Calculated formation energy, electron–phonon coupling constant and phonon-limited resistivity at 300 K of crystals of space group Fd-3m

The table below lists the formation energy, electron–phonon coupling constant and phonon-limited resistivity at 300 K of 6 crystals of space group Fd-3m, and every value in it was calculated with PBEsol in the unnamed code.

```json
[
  {"crystal": "LiAl", "formation energy (eV/atom)": -0.175, "electron–phonon coupling λ": 0.3, "resistivity from phonons at 300 K (μΩ cm)": 35.26},
  {"crystal": "Ti2C", "formation energy (eV/atom)": -0.725, "electron–phonon coupling λ": 0.1, "resistivity from phonons at 300 K (μΩ cm)": 20.22},
  {"crystal": "TiW", "formation energy (eV/atom)": -0.043, "electron–phonon coupling λ": 0.9, "resistivity from phonons at 300 K (μΩ cm)": 19.95},
  {"crystal": "Zr2C", "formation energy (eV/atom)": -0.711, "electron–phonon coupling λ": 0.1, "resistivity from phonons at 300 K (μΩ cm)": 16.11},
  {"crystal": "VW", "formation energy (eV/atom)": -0.085, "electron–phonon coupling λ": 0.4, "resistivity from phonons at 300 K (μΩ cm)": 7.49},
  {"crystal": "WMo", "formation energy (eV/atom)": -0.006, "electron–phonon coupling λ": 0.3, "resistivity from phonons at 300 K (μΩ cm)": 5.96}
]
```

There is a clear trend between the formation energy and the electron–phonon coupling constant. On the whole, the crystals with a higher formation energy also show a larger electron–phonon coupling constant. We should not expect the rule to hold for every pair. For WMo and VW, the formation energy values are −0.006 eV/atom and −0.085 eV/atom, so WMo has the higher one, but the electron–phonon coupling constant values are 0.3 and 0.4, and the electron–phonon coupling constant of WMo is smaller. Among the crystals listed, 3 contain tungsten. Their formation energy averages −0.045 eV/atom, compared with −0.537 eV/atom for the others. If we sort the table by formation energy, WMo comes out on top with −0.006 eV/atom, and Ti2C sits at the bottom with −0.725 eV/atom.